### Computed density and volume per atom for crystals with the wurtzite structure

Listed here are 7 crystals with the wurtzite structure together with their density and volume per atom. All values were obtained from r2SCAN+rVV10 calculations carried out in VASP 6.6.1.

```json
[
  {"crystal": "BN", "density (g/cm³)": 3.49, "volume per atom (Å³)": 5.9},
  {"crystal": "SiC", "density (g/cm³)": 3.23, "volume per atom (Å³)": 10.3},
  {"crystal": "AlN", "density (g/cm³)": 3.29, "volume per atom (Å³)": 10.3},
  {"crystal": "ZnS", "density (g/cm³)": 4.17, "volume per atom (Å³)": 19.4},
  {"crystal": "CdSe", "density (g/cm³)": 5.55, "volume per atom (Å³)": 28.6},
  {"crystal": "SnSe", "density (g/cm³)": 4.86, "volume per atom (Å³)": 33.8},
  {"crystal": "CdTe", "density (g/cm³)": 5.73, "volume per atom (Å³)": 34.8}
]
```

The highest density belongs to CdTe (5.73 g/cm³), the lowest to SiC (3.23 g/cm³). Crystals with a larger volume per atom generally have a higher density as well. Compared with BN, SiC has a larger volume per atom (10.3 Å³ versus 5.9 Å³) but a lower density (3.23 g/cm³ versus 3.49 g/cm³), contrary to the general pattern. Density equals the mean atomic mass divided by the volume per atom. With mass in u and volume in Å³, multiplying by 1.6605 gives the density in g/cm³.